Crystals of space group P4mm that contain palladium: lattice parameter a and maximum atomic spin moment

We calculated the lattice parameter a and maximum atomic spin moment of 9 crystals of space group P4mm that contain palladium with PBEsol, using Quantum ESPRESSO. The results are summarized in the table.

| crystal | a (Å) | max. spin moment of an atom (μB) |
|---|---|---|
| Co3Pd3Sb2 | 3.8459 | 1.16 |
| Ni3PdPt4 | 3.7998 | 0.79 |
| Ni3Pd2Pt3 | 3.7991 | 0.85 |
| Fe2Co3Pd3 | 3.7113 | 2.97 |
| MnNi9PdPt | 3.5660 | 3.11 |
| FeCo3Ni3Pd | 3.5506 | 2.71 |
| ZnCo3Au3Pd | 2.7467 | 1.93 |
| ZnCo3PdPt3 | 2.6927 | 1.99 |
| MnFeNiPd | 2.6803 | 3.41 |

On the whole, the lattice parameter a and the maximum atomic spin moment move in opposite directions: a larger lattice parameter a mostly goes with a smaller maximum atomic spin moment. The trend does not hold for Fe2Co3Pd3 and ZnCo3Au3Pd. Although Fe2Co3Pd3 has a larger lattice parameter a (3.7113 Å versus 2.7467 Å), its maximum atomic spin moment is larger, at 2.97 μB compared with 1.93 μB. MnNi9PdPt and ZnCo3PdPt3 also run against the tendency: MnNi9PdPt has the larger lattice parameter a (3.5660 Å against 2.6927 Å), yet its maximum atomic spin moment is larger (3.11 μB against 1.99 μB). Among these crystals, MnFeNiPd has the largest maximum atomic spin moment (3.41 μB) and Ni3PdPt4 the smallest (0.79 μB). Compare ZnCo3PdPt3 (lattice parameter a 2.6927 Å, maximum atomic spin moment 1.99 μB) with MnFeNiPd (lattice parameter a 2.6803 Å, maximum atomic spin moment 3.41 μB): the first property is nearly equal, the second is not. Of the crystals listed, 3 contain iron. Their mean maximum atomic spin moment is 3.03 μB, compared with 1.64 μB for the others.